# Table of densities for crystals that contain fluorine

The table below lists the densities of 8 crystals that contain fluorine, calculated with PBE in the unnamed code. The mean atomic mass column is taken from the formula rather than from the calculations.

| crystal | structure | density (g/cm³) | mean atomic mass (u) |
|---|---|---|---|
| W2F3 | P6/mmm | 9.79 | 85 |
| Ge4F | P6/mmm | 5.30 | 62 |
| YF5 | P6/mmm | 4.25 | 31 |
| MoBrF3 | cubic perovskite | 4.01 | 47 |
| KF | Cm | 2.79 | 29 |
| HF | CsCl type | 2.68 | 10 |
| KNaF2 | R-3m | 2.55 | 25 |
| Al3Si2F | I4/mmm | 2.20 | 26 |

In terms of density, the extremes are W2F3 (9.79 g/cm³) and Al3Si2F (2.20 g/cm³). As a rule, though not in every case, the density is higher where the mean atomic mass is higher. Al3Si2F and HF go against this tendency. Al3Si2F has the higher mean atomic mass (26 u against 10 u), yet its density is lower (2.20 g/cm³ against 2.68 g/cm³). Although the atoms of Al3Si2F are heavier than those of HF, Al3Si2F has the lower density, because its volume per atom of 19.6 Å³ exceeds the 6.2 Å³ of HF.